# Values of density and elastic constant C13 across crystals of space group P-4m2

The table below lists the density and elastic constant C13 of 9 crystals of space group P-4m2, all calculated with PET-OMAD-S in UPET 0.3.1.

```
crystal   density (g/cm³)  C13 (GPa)
B2AsN                4.83        152
Al2AsN               3.78         89
Si5Sn3               4.12         49
Ga2AsN               5.78         65
Hf3WO8              11.14         65
In2SbN               6.42         60
GeSn4C3              6.53         78
Ni2NF                6.27        124
LuMgAlC2             5.63         25
```

The density ranges from 3.78 g/cm³ for Al2AsN up to 11.14 g/cm³ for Hf3WO8. Plotting the elastic constant C13 against the density for this set gives no clear pattern. Look at B2AsN 4.83 g/cm³, Al2AsN 3.78 g/cm³, Ga2AsN 5.78 g/cm³. One element moves down its group each time, yet the density changes direction along the way. If we take only the 3 crystals that contain arsenic, the density averages 4.80 g/cm³. Over the remaining crystals it averages 6.69 g/cm³.